# Computed density and mean nearest-neighbour distance of crystals of space group R3 that contain sulfur

Calculations with PBEsol in VASP 6.6.1 supplied the density and mean nearest-neighbour distance of the 16 crystals of space group R3 that contain sulfur shown in the table.

```
crystal,density (g/cm³),mean nearest-neighbour distance (Å)
Li2TaSbS6,4.44,2.4175
ZnCdSi2S6,3.84,2.2802
Ta3MoS6,8.05,2.4232
Ni3SeS,6.99,2.2552
Al2GaInS6,3.89,2.4004
Li2MoGeS6,3.33,2.3145
MgHgSi2S6,4.25,2.3303
Mg3SeS2,2.53,2.4638
ZrCdAu6S6,8.02,2.3702
SnBiPS6,4.72,2.3469
ScAl2GaS6,3.30,2.3962
Hg3SeS2,7.73,2.5654
Na2TaNbS6,4.06,2.4022
Pt3TeSe3S2,9.29,2.4701
ZnCd5S6,4.77,2.4390
CaTiSb2S6,3.79,2.5066
```

The table shows no clear relation between the density and the mean nearest-neighbour distance. Hg3SeS2 shows the largest mean nearest-neighbour distance in the table (2.5654 Å), while Ni3SeS shows the smallest mean nearest-neighbour distance (2.2552 Å).